For this table we calculated the elastic constant C13, elastic constant C11 and elastic constant C33 of 16 crystals that contain barium, using rigid-ion Morse as implemented in LAMMPS.

| crystal | structure | C13 (GPa) | C11 (GPa) | C33 (GPa) |
|---|---|---|---|---|
| BaSr2Zr3O9 | P4/mmm | 75.5 | 391.5 | 392.0 |
| Ba2CaTi3O9 | P-3m1 | 81.7 | 313.5 | 331.8 |
| Ba3Zr2TiO9 | P4/mmm | 98.8 | 332.2 | 328.8 |
| Ba2SrZrTi2O9 | P-3m1 | 94.0 | 297.9 | 318.1 |
| BaZrFe2O6 | P4/mmm | 98.0 | 221.3 | 312.1 |
| BaAl2SnO6 | P4/mmm | 134.1 | 207.0 | 304.0 |
| Ba3Zr2SnO9 | P-3m1 | 111.7 | 296.4 | 286.7 |
| BaCaSn2O6 | P4/mmm | 89.3 | 283.0 | 286.4 |
| Ba2SrZr3O9 | P-3m1 | 127.6 | 310.6 | 285.1 |
| BaSrTiSnO6 | P4/mmm | 109.7 | 256.9 | 263.7 |
| BaCaGe2O6 | P4/mmm | 155.0 | 279.6 | 261.2 |
| BaFe2SnO6 | R3 | 80.9 | 279.1 | 227.9 |
| Ba2Zr2Ge3O12 | R-3 | 95.3 | 260.3 | 203.4 |
| BaCaTiO4 | I4mm | 71.8 | 172.0 | 173.9 |
| BaO | NiAs type | 34.3 | 78.0 | 129.8 |
| Ba3SnO5 | I4/mcm | 40.5 | 81.2 | 96.2 |

Among the crystals in the table, BaSr2Zr3O9 has the highest elastic constant C11 at 391.5 GPa, and BaO has the lowest at 78.0 GPa. Crystals with a higher elastic constant C33 tend to have a higher elastic constant C11 as well, though not in every case. The trend does not hold for BaAl2SnO6 and BaCaGe2O6. BaAl2SnO6 has a higher elastic constant C33 than BaCaGe2O6 (304.0 GPa and 261.2 GPa). Its elastic constant C11 of 207.0 GPa is still lower than the 279.6 GPa of BaCaGe2O6. A further case is BaZrFe2O6 compared with Ba2SrZr3O9. Here BaZrFe2O6 has the higher elastic constant C33, 312.1 GPa against 285.1 GPa, and still its elastic constant C11 (221.3 GPa) is lower than that of Ba2SrZr3O9 (310.6 GPa). Averaged over the 7 crystals that contain zirconium, the elastic constant C11 is 301.5 GPa. For the remaining crystals it is 216.7 GPa.